### Crystals that contain nickel: volume per atom, elastic constant C13 and shear modulus

Below are the calculated volume per atom, elastic constant C13 and shear modulus of 9 crystals that contain nickel. The calculations used PET-OMat-S as implemented in UPET 0.3.1. Whether every crystal considered here can be made is not something these calculations can establish, and some exist only on paper.

```
crystal      structure  volume per atom (Å³)  C13 (GPa)  shear modulus (GPa)
Mg2ZnNiSn2         R3m                 20.61      37.65                28.23
Al5CoNi            R3m                 14.09      81.30                33.82
CoNiPdPtSi8        R3m                 14.62     119.34                34.95
CaZrNi6B          P4mm                 12.87     137.52                41.91
CoNiMo            P3m1                 12.59     102.94                51.56
MnFe2Ni5Pd4       P4mm                 12.79      94.36                79.90
NbCoNiSi2        I-4m2                 12.93     143.52                88.54
CoNi            P4/mmm                 10.82     143.94                94.28
NiIrRu2           P3m1                 13.37     162.76               130.76
```

The highest elastic constant C13 in the table belongs to NiIrRu2 (162.76 GPa), the lowest to Mg2ZnNiSn2 (37.65 GPa). There is a general tendency for a higher elastic constant C13 to go with a higher shear modulus. The tendency does not hold for CoNiPdPtSi8 and MnFe2Ni5Pd4. Although the elastic constant C13 of CoNiPdPtSi8 is higher (119.34 GPa compared with 94.36 GPa), its shear modulus of 34.95 GPa is lower than the 79.90 GPa of MnFe2Ni5Pd4.